### Comparing distance to the site's neighbours, substitution energy and change in volume per atom across point defects in crystals that contain titanium

The table lists 13 point defects in crystals that contain titanium together with their distance to the site's neighbours, substitution energy and change in volume per atom. All values were calculated with PBEsol in VASP.

```
crystal     crystal structure                      defect  mean distance to neighbours (Å)  substitution energy (eV)  change in volume (%)
HfTiSi2C4                P3m1  In-doped, cell of 32 atoms                           2.2048                       2.8                  2.86
Ti3Al5                   Pmmm  Pb-doped, cell of 32 atoms                           2.9011                       1.1                  1.58
TiTaSi2                  Immm  Hf-doped, cell of 32 atoms                           2.8440                       0.3                  1.17
TiTaAl2                  Pmmm  Hf-doped, cell of 32 atoms                           2.8704                      −0.1                  0.76
HfTiN2                 P4/mmm   O-doped, cell of 32 atoms                           2.3136                      −1.6                  0.38
TiO2                 P4_2/mnm  Ga-doped, cell of 24 atoms                           1.9831                       5.5                  0.05
HfTi3C3N                  R3m  Na-doped, cell of 32 atoms                           2.3018                       5.4                 −0.25
Ti4CN                    Cmmm   W-doped, cell of 24 atoms                           2.0798                       0.6                 −0.34
TiSn3Se4S4                 Cm   F-doped, cell of 24 atoms                           2.4014                      −2.9                 −0.39
TiAlCu6                  Pmm2  Si-doped, cell of 32 atoms                           2.5589                       0.6                 −0.42
TiNbAlC                 P-6m2  Si-doped, cell of 32 atoms                           2.9282                      −0.1                 −0.81
Hf3TiN4                  Pmmm   W-doped, cell of 32 atoms                           2.2178                       3.6                 −0.93
Ba2ZrTiO6               Fm-3m  Ni-doped, cell of 40 atoms                           1.9427                       8.3                 −1.33
```

On the whole, a larger distance to the site's neighbours goes with a lower substitution energy in this table. A few crystals may not follow this. The tendency does not hold everywhere. Take Pb-doped Ti3Al5 and O-doped HfTiN2. The distance to the site's neighbours of Pb-doped Ti3Al5 is 2.9011 Å and that of O-doped HfTiN2 is 2.3136 Å, so Pb-doped Ti3Al5 has the larger distance to the site's neighbours. Even so, the substitution energy of Pb-doped Ti3Al5 is higher than that of O-doped HfTiN2, 1.1 eV compared with −1.6 eV. Ni-doped Ba2ZrTiO6 has the highest substitution energy in the table, 8.3 eV. At the other end, F-doped TiSn3Se4S4 has the lowest substitution energy, −2.9 eV. Although O-doped HfTiN2 and Na-doped HfTi3C3N agree closely in distance to the site's neighbours (2.3136 Å against 2.3018 Å), they differ clearly in substitution energy. The values are −1.6 eV and 5.4 eV.

All defects here carry no charge, and their energies refer to atoms exchanged with the pure elements.